## Effective electron mass and band gap of sheets that contain oxygen

Below are the effective electron mass and band gap of 16 sheets that contain oxygen. They were calculated with r2SCAN+D3(BJ). The program was VASP.

```
crystal           form  electron mass (mₑ)  band gap (eV)
ScHO2         2 layers                 0.9           4.91
Ge3Sb2O9  single layer                 5.5           4.71
CaH2O2    single layer                 0.8           4.46
MgH2O2        2 layers                 0.8           4.09
ZrMo2O8   single layer                 0.7           3.71
MgCdH4O4  single layer                 0.6           3.21
BiClO         2 layers                 0.3           3.09
MgSn5O6   single layer                 1.5           3.07
ZnSn5O6   single layer                 1.5           2.97
CdH2O2        2 layers                 0.4           2.59
SnO2          5 layers                 0.3           2.40
Ge2CO2        3 layers                 0.3           2.06
Sn2O3         2 layers                 0.5           1.99
Cu2SO4        2 layers                 0.8           1.93
PtO2          2 layers                 1.1           1.81
ZnSn3O4       3 layers                 1.0           1.46
```

In this table, the effective electron mass and the band gap show no clear relation. The band gap ranges from 1.46 eV for ZnSn3O4 to 4.91 eV for ScHO2.